# Crystals of space group P4/mmm: band gaps

With PBEsol in VASP, the band gaps were calculated for 6 crystals of space group P4/mmm. The table collects the results. For the crystal structures, a prior relaxation with r2SCAN was used. Of the listed quantities, only the mean atomic mass is not a calculated result, since the formula fixes it.

| crystal | mean atomic mass (u) | band gap (eV) |
|---|---|---|
| MgHfAl2O6 | 35 | 2.20 |
| CaHfAl2O6 | 37 | 2.13 |
| NiIrSn4 | 121 | 0.00 |
| Sr2NbPbO6 | 57 | 0.00 |
| SrTi2PbO6 | 49 | 1.85 |
| SrHfAl2O6 | 42 | 2.08 |

In the series MgHfAl2O6 2.20 eV, CaHfAl2O6 2.13 eV, SrHfAl2O6 2.08 eV, only one element changes, moving down its group, and the band gap falls step by step. On the whole, band gap and mean atomic mass move in opposite directions: where the band gap is larger, the mean atomic mass tends to be lower. Averaged over the 3 crystals that contain aluminium, the band gap is 2.14 eV, against 0.62 eV for the rest.